Below are 12 crystals of three elements with their formation energy, maximum atomic spin moment and volume per atom. The values come from PBE calculations in VASP.

```
crystal    structure  formation energy (eV/atom)  max. spin moment of an atom (μB)  volume per atom (Å³)
Li3Mn14Ag         Cm                        0.35                              3.20                 12.72
BaAl2Fe2        C2/c                        0.04                              1.96                 21.23
Co2Ni9Pt      P4/mmm                       -0.02                              1.78                 11.33
Ba2CdNi2        C2/c                       -0.05                              0.00                 26.33
La2AlCo2      P4/mbm                       -0.18                              0.18                 20.86
Sr2In3Co    P6_3/mmc                       -0.20                              1.18                 26.17
MnNi6Ge6      P6/mmm                       -0.22                              3.42                 13.27
Lu2Mn5Ga9     I4/mmm                       -0.26                              3.18                 15.88
LuAlFe          Amm2                       -0.35                              1.94                 17.24
CrW2B2          Pnnm                       -0.37                              0.00                 10.74
LaMn5As3        Cmcm                       -0.41                              2.23                 15.82
Ta2Ni3Si    P6_3/mmc                       -0.47                              0.00                 13.02
```

Compare Li3Mn14Ag and Lu2Mn5Ga9: the maximum atomic spin moment is 3.20 μB and 3.18 μB, practically the same, but the formation energy is 0.35 eV/atom and -0.26 eV/atom. The maximum atomic spin moment and the formation energy appear unrelated for these crystals. Splitting the table, the 4 crystals that contain manganese average 3.01 μB in maximum atomic spin moment, while the others average 0.88 μB.